This table holds the calculated elastic constant C13, volume per atom and elastic constant C33 of 13 crystals of space group P4/mmm. The calculations were done in MACE 0.3.16 at the MACE-MPA-0 level.

```
crystal     C13 (GPa)  volume per atom (Å³)  C33 (GPa)
KMg4As2P        13.01                24.628         51
Mg4PbSb2P2      32.53                27.363         52
WMoO6           40.71                14.337        519
Y3Zn2Cu         46.47                22.345         84
Ca2NbAlO6      103.57                11.995        294
Ti5Ru3         112.26                14.970        349
TaCrN2         119.02                 9.800        474
Al5PtW2        125.29                15.104        292
FeNi2Pd        149.76                12.482        294
Ta2CuW         161.33                16.186        288
NbCu6Mo        170.82                13.299        214
FeNi6Pt        171.22                11.716        289
HfMo3N4        214.11                10.971        530
```

On the whole, a higher elastic constant C33 tends to come with a smaller volume per atom. An exception: WMoO6 has an elastic constant C33 of 519 GPa and FeNi6Pt one of 289 GPa, so the elastic constant C33 of WMoO6 is higher. Even so, the volume per atom of WMoO6 (14.337 Å³) is larger than that of FeNi6Pt (11.716 Å³). Mg4PbSb2P2 has the largest volume per atom of all entries (27.363 Å³), while TaCrN2 has the smallest (9.800 Å³).